Band gaps calculated for crystals of space group R-3c

The following table gives band gaps for 8 crystals of space group R-3c. The values were obtained with HSEsol, as implemented in VASP. The crystal structures were relaxed beforehand with PBEsol. Only the chemical formula is needed for the mean atomic mass, so it is not a result of the calculations.

```
crystal  mean atomic mass (u)  band gap (eV)
AlBO3                    17.2          7.781
InF3                     43.0          6.213
GaBO3                    25.7          6.141
Sc2O3                    27.6          5.997
Ga2O3                    37.5          4.444
LaInO3                   60.3          4.427
Ga2S3                    47.1          1.595
In2S3                    65.2          1.418
```

- The largest band gap belongs to AlBO3 (7.781 eV). The smallest belongs to In2S3 (1.418 eV).
- As a tendency, the band gap is smaller for the crystals with a higher mean atomic mass.
- InF3 and Sc2O3 run against this tendency. The mean atomic mass is 43.0 u for InF3 and 27.6 u for Sc2O3, but the band gap of InF3, 6.213 eV, is larger than that of Sc2O3, 5.997 eV.
- The 5 crystals that contain oxygen have a mean band gap of 5.758 eV. For the others, the mean is 3.075 eV.